# Crystals that contain platinum compared by effective electron mass, Poisson's ratio, minimum direct gap and elastic constant C13

With PBE in VASP, we calculate the effective electron mass, Poisson's ratio, minimum direct gap and elastic constant C13 of 7 crystals that contain platinum and list them below.

| crystal | structure | electron mass (mₑ) | Poisson's ratio | minimum direct gap (eV) | C13 (GPa) |
|---|---|---|---|---|---|
| Na2PtC2 | P-3m1 | 0.141 | 0.2965 | 0.4 | 14 |
| K2PtC2 | P-3m1 | 0.258 | 0.2993 | 1.0 | 9 |
| Rb2PtC2 | P-3m1 | 0.293 | 0.3009 | 1.1 | 7 |
| Hf3PtS8 | R-3m | 0.425 | 0.2457 | 0.8 | 18 |
| Zr3PtS8 | R-3m | 0.450 | 0.2531 | 0.7 | 17 |
| PtSn3S8 | R-3m | 0.527 | 0.2295 | 1.1 | 19 |
| LiPtClO6 | P312 | 1.538 | 0.3195 | 1.2 | 12 |

On the whole, the crystals with the higher Poisson's ratio have the lower elastic constant C13. Compare LiPtClO6 and K2PtC2. The Poisson's ratio of LiPtClO6 is higher, 0.3195 against 0.2993, but its elastic constant C13 is higher: 12 GPa against 9 GPa. Down the group, the elastic constant C13 goes down steadily: Na2PtC2 14 GPa, K2PtC2 9 GPa, Rb2PtC2 7 GPa.